# Calculated volume per atom and density of crystals that contain oxygen

The table below contains 15 crystals that contain oxygen, together with their volume per atom and density as calculated in SIESTA 5.4.2 with PBE+U. The mean atomic mass is given by the formula of each crystal and does not come from the calculations.

| crystal | volume per atom (Å³) | mean atomic mass (u) | density (g/cm³) |
|---|---|---|---|
| HfO2 (P4_2/nmc) | 11.4 | 70 | 10.2 |
| CuAg3O2 (R-3m) | 17.5 | 70 | 6.6 |
| SrHfO3 (cubic perovskite) | 14.2 | 63 | 7.3 |
| Ba2HfTiO6 (P4mm) | 14.2 | 60 | 7.0 |
| BiVO4 (I4_1/amd) | 15.2 | 54 | 5.9 |
| Hf2SiSnO8 (I-4m2) | 12.3 | 53 | 7.1 |
| SnO2 (P3_121) | 17.1 | 50 | 4.9 |
| HfTiO4 (Pmmn) | 10.8 | 48 | 7.5 |
| BaSrZrTiO6 (Pmmm) | 13.9 | 46 | 5.5 |
| CdTiO3 (R3c) | 11.7 | 42 | 5.9 |
| ZrTi3S5O3 (Amm2) | 18.1 | 37 | 3.4 |
| CaZrO3 (Imma) | 13.4 | 36 | 4.4 |
| Ti2SiSnO8 (I-4m2) | 11.4 | 31 | 4.5 |
| MgGeO3 (R-3) | 10.3 | 29 | 4.7 |
| MnHO2 (P2_1/c) | 8.7 | 22 | 4.2 |

The highest density in the table belongs to HfO2, at 10.2 g/cm³, and the lowest to ZrTi3S5O3, at 3.4 g/cm³. Crystals with a higher density tend to have a higher mean atomic mass as well. One exception concerns HfTiO4 and CuAg3O2. The density is higher for HfTiO4 (7.5 g/cm³) than for CuAg3O2 (6.6 g/cm³), while the mean atomic mass of HfTiO4, at 48 u, is lower than that of CuAg3O2, at 70 u. The heavier atoms of CuAg3O2 would by themselves raise its density. Its volume per atom, however, is 17.5 Å³, against 10.8 Å³ for HfTiO4, and this is what makes CuAg3O2 the less dense of the two. The tendency is also not followed by MgGeO3 relative to ZrTi3S5O3. At 4.7 g/cm³, the density of MgGeO3 is higher than that of ZrTi3S5O3 (3.4 g/cm³), whereas the mean atomic mass of MgGeO3, at 29 u, is lower than that of ZrTi3S5O3, at 37 u. Although its atoms are heavier, ZrTi3S5O3 is the less dense of the two. The reason is that they take up more room, with a volume per atom of 18.1 Å³ against 10.3 Å³ for MgGeO3. The mean density is 7.8 g/cm³ for the 5 crystals that contain hafnium and 5.0 g/cm³ for the others.